Crystals that contain tin: mean nearest-neighbour distance and density

The mean nearest-neighbour distance and density given here for 19 crystals that contain tin are computed values. They come from WC calculations carried out with ABINIT. The mean atomic mass is derived from the formula of each crystal. It is not an output of the calculations.

| crystal | structure | mean nearest-neighbour distance (Å) | density (g/cm³) | mean atomic mass (u) |
|---|---|---|---|---|
| Si5Sn | I-4m2 | 2.40 | 3.24 | 43 |
| LiInPtSn | F-43m | 2.86 | 10.06 | 109 |
| SnS | rock salt | 2.87 | 5.27 | 75 |
| LiMgPtSn | F-43m | 2.79 | 8.61 | 86 |
| Si5Sn | P3m1 | 2.38 | 3.24 | 43 |
| SnTe | rock salt | 3.15 | 6.57 | 123 |
| LiAlPtSn | F-43m | 2.76 | 8.93 | 87 |
| SnSe | rock salt | 2.98 | 6.22 | 99 |
| TiSnO3 | cubic perovskite | 2.11 | 6.01 | 43 |
| SnO2 | P3_121 | 1.95 | 4.97 | 50 |
| LiCdPtSn | F-43m | 2.82 | 10.38 | 108 |
| SnO2 | P3_221 | 1.95 | 4.94 | 50 |
| SiSn3 | P-4m2 | 2.68 | 5.17 | 96 |
| SnC | zinc blende | 2.18 | 6.79 | 65 |
| SiSn | zinc blende | 2.60 | 4.52 | 73 |
| SnO2 | Fd-3m | 1.92 | 2.87 | 50 |
| SnTe | R3m | 3.12 | 6.55 | 123 |
| GeSn | zinc blende | 2.65 | 5.54 | 96 |
| TiSnO3 | P4mm | 1.95 | 5.52 | 43 |

- In this table, mean nearest-neighbour distance and mean atomic mass mostly rise together. A few crystals may depart from this.
- Si5Sn (I-4m2) and SnO2 (P3_121) run against this trend. Si5Sn (I-4m2) has the larger mean nearest-neighbour distance (2.40 Å against 1.95 Å). Yet its mean atomic mass is lower, at 43 u against 50 u.
- The mean nearest-neighbour distance of LiInPtSn (2.86 Å) is close to that of SnS (2.87 Å). The mean atomic mass, however, is 109 u for LiInPtSn and 75 u for SnS.